## Worked example: surface energy, mean nearest-neighbour distance and work function of films with (110) faces that contain silver

The values in the table are not measured but calculated: surface energy, mean nearest-neighbour distance and work function for 10 films with (110) faces that contain silver, obtained with PBEsol in VASP.

| crystal | crystal structure | film | surface energy (J/m²) | mean nearest-neighbour distance (Å) | work function (eV) |
|---|---|---|---|---|---|
| ScAg(110) | CsCl type | 9.6 Å | 1.29 | 2.8295 | 3.6 |
| LiCdAg2(110) | Heusler | 9.1 Å | 0.86 | 2.7715 | 4.0 |
| PrScZnAg(110) | P4mm | 4.7 Å | 1.10 | 2.7650 | 3.7 |
| Zn2AgAu(110) | Heusler | 4.4 Å | 0.96 | 2.6806 | 4.5 |
| Ti4CuAg(110) | P4/mmm | 6.2 Å | 2.14 | 2.6633 | 4.0 |
| NiAg3(110) | P4/mmm | 4.0 Å | 1.34 | 2.5744 | 4.8 |
| AlCu2Ag2(110) | I4mm | 6.3 Å | 1.26 | 2.5302 | 4.6 |
| Al2CoAg(110) | P4/mmm | 6.0 Å | 1.67 | 2.5156 | 4.8 |
| AgSe(110) | zinc blende | 6.2 Å | 0.40 | 2.4941 | 5.7 |
| Al2NiAgRu(110) | I4mm | 6.3 Å | 1.92 | 2.4884 | 4.7 |

The mean nearest-neighbour distance ranges from 2.4884 Å for Al2NiAgRu(110) up to 2.8295 Å for ScAg(110). If we order the crystals by work function, the mean nearest-neighbour distance mostly falls along the list. Not every pair follows this. Although NiAg3(110) has a larger work function than Al2NiAgRu(110) (4.8 eV against 4.7 eV), its mean nearest-neighbour distance is larger (2.5744 Å against 2.4884 Å).